# Formation energy and density of states near the Fermi level across crystals of space group R-3m that contain nitrogen

This table covers 12 crystals of space group R-3m that contain nitrogen and gives formation energy and density of states near the Fermi level for each. The values come from LDA calculations run in Quantum ESPRESSO.

| crystal | formation energy (eV/atom) | DOS within 0.2 eV of the Fermi level (states/eV per atom) |
|---|---|---|
| Nb4VN5 | -1.3952 | 0.545 |
| Hf5CN4 | -1.9792 | 0.277 |
| Zr5CN4 | -1.9565 | 0.302 |
| Zr4HfCN4 | -1.9560 | 0.299 |
| Zr2Nb3N5 | -1.7355 | 0.402 |
| Ti3Nb2N5 | -1.8943 | 0.408 |
| Zr2Ti3N5 | -2.1440 | 0.381 |
| Ti4NbN5 | -2.0440 | 0.380 |
| Ti3V2CN4 | -1.7059 | 0.481 |
| ZrNb4N5 | -1.5798 | 0.463 |
| Zr2Ru3N5 | -0.7700 | 0.385 |
| ZrHfN2 | -2.2016 | 0.304 |

Density of states near the Fermi level and formation energy go together, as a rule. A higher density of states near the Fermi level mostly comes with a higher formation energy. Exceptions exist. Take Zr2Ti3N5: its density of states near the Fermi level, 0.381 states/eV per atom, is higher than that of Zr4HfCN4, 0.299 states/eV per atom. Yet its formation energy, -2.1440 eV/atom, is lower than that of Zr4HfCN4, -1.9560 eV/atom. Zr2Ru3N5 has the highest formation energy in the table, -0.7700 eV/atom. ZrHfN2 has the lowest formation energy, -2.2016 eV/atom. Of the crystals, 3 contain hafnium. Their mean formation energy is -2.0456 eV/atom, against -1.6917 eV/atom for the others. Ti4NbN5 and Zr2Ru3N5 match in density of states near the Fermi level (0.380 states/eV per atom, 0.385 states/eV per atom) but not in formation energy (-2.0440 eV/atom, -0.7700 eV/atom).